The table lists formation energy, minimum direct gap and effective hole mass for 7 crystals that contain indium, calculated with LAK in VASP 6.6.1.

| crystal | structure | formation energy (eV/atom) | minimum direct gap (eV) | hole mass (mₑ) |
|---|---|---|---|---|
| Sc2AlInO6 | R3 | −3.214 | 4.750 | 1.7 |
| Y6ScInN8 | R-3m | −1.666 | 1.475 | 0.7 |
| YSc2In2N5 | R3m | −1.169 | 2.289 | 0.5 |
| ScIn3N4 | P3m1 | −0.609 | 1.048 | 0.4 |
| AlGaIn4N6 | P3 | −0.458 | 1.000 | 0.4 |
| Al3InAs2P2 | Pm | −0.601 | 2.255 | 0.3 |
| In4As3P | Cm | −0.446 | 0.499 | 0.1 |

- In most cases, the formation energy decreases as the minimum direct gap increases.
- Against this tendency, YSc2In2N5 has a larger minimum direct gap than Y6ScInN8 (2.289 eV against 1.475 eV) and still a higher formation energy (−1.169 eV/atom against −1.666 eV/atom).
- The minimum direct gap ranges from 0.499 eV for In4As3P to 4.750 eV for Sc2AlInO6.
- Separating the 3 crystals that contain aluminium gives a mean minimum direct gap of 2.668 eV for them and 1.328 eV for the rest.